For 11 crystals that contain aluminium I calculated the band gap, mean nearest-neighbour distance and density with LDA, using the unnamed plane-wave code. The results are in the table.

```
crystal,structure,band gap (eV),mean nearest-neighbour distance (Å),density (g/cm³)
Ga3AlN4,Amm2,2.454,1.89,5.35
AlIr,R-3m,0.000,2.58,13.30
Al3Mo5,I4/mcm,0.000,2.54,7.89
GaAlN2,Cmmm,3.057,1.88,4.66
Al4C3,R-3m,1.314,1.95,3.05
Al4Ga2As3P2N,Cm,0.000,2.22,3.96
Ti5Al2C3,R-3m,0.000,2.22,4.34
LiAlTe2,Amm2,0.000,2.69,4.80
AlN,P4_2/mnm,3.997,1.85,3.20
La2AlGaNi8,P-6m2,0.000,2.47,8.36
Al2Cu,I4/mcm,0.000,2.48,4.63
```

The smallest mean nearest-neighbour distance belonged to AlN (1.85 Å) and the largest mean nearest-neighbour distance to LiAlTe2 (2.69 Å). There was a general tendency for a larger mean nearest-neighbour distance to go with a smaller band gap.